Calculations with PBE in VASP 6.6.1 provided the formation energy, density and volume per atom of 15 crystals of space group P6/mmm, which are summarized in the table below.

| crystal | formation energy (eV/atom) | density (g/cm³) | volume per atom (Å³) |
|---|---|---|---|
| Cs2Zn3N2O | 0.02 | 3.432 | 30.6 |
| NaTl2 | -0.07 | 7.894 | 30.3 |
| CaIn10Hg | 0.01 | 6.374 | 30.2 |
| CaIn10Cd | 0.03 | 5.986 | 30.1 |
| La2O3 | -3.24 | 4.692 | 23.1 |
| ScRe6Sn6 | 0.29 | 12.640 | 18.9 |
| LaZn3Si2 | -0.18 | 5.860 | 18.5 |
| PbC6 | 0.09 | 3.850 | 17.2 |
| CaZrIr6Si4 | -0.73 | 11.930 | 16.2 |
| LaFe3Si2 | -0.42 | 6.716 | 14.9 |
| GaC6 | 0.11 | 2.322 | 14.5 |
| FeGe | -0.13 | 7.416 | 14.4 |
| Ru6MoSi6 | -0.25 | 7.789 | 14.3 |
| NaW3O9 | -2.16 | 6.448 | 14.2 |
| Co6MoSi6 | -0.47 | 6.790 | 11.6 |

At the upper end of the density column stands ScRe6Sn6 with 12.640 g/cm³. At the lower end stands GaC6 with 2.322 g/cm³. For these crystals, knowing the formation energy says little about the density.